Crystals of the CdI2 type: maximum zone-centre phonon frequency without LO shift and lattice parameter c

Each row gives one of 13 crystals of the CdI2 type, with the maximum zone-centre phonon frequency without LO shift and lattice parameter c calculated with r2SCAN+rVV10 in VASP 6.6.1.

| crystal | max. phonon at Γ, no LO shift (cm⁻¹) | c (Å) |
|---|---|---|
| CdI2 | 135 | 6.8996 |
| PbI2 | 114 | 7.0644 |
| PtS2 | 344 | 5.1215 |
| TiSe2 | 304 | 6.0845 |
| SiTe2 | 328 | 6.7791 |
| HfS2 | 337 | 5.8688 |
| MgI2 | 263 | 6.8935 |
| TaS2 | 380 | 5.9440 |
| ZrS2 | 329 | 5.8552 |
| MnI2 | 174 | 6.8650 |
| ZrSe2 | 252 | 6.1880 |
| CuBr2 | 175 | 5.9890 |
| TaSe2 | 267 | 6.3211 |

The lattice parameter c mostly falls as the maximum zone-centre phonon frequency without LO shift rises across the table. SiTe2 runs against this: its maximum zone-centre phonon frequency without LO shift is higher than that of CuBr2 (328 cm⁻¹ against 175 cm⁻¹), yet its lattice parameter c is larger (6.7791 Å against 5.9890 Å). The 4 crystals that contain iodine have a mean maximum zone-centre phonon frequency without LO shift of 172 cm⁻¹. The others average 302 cm⁻¹.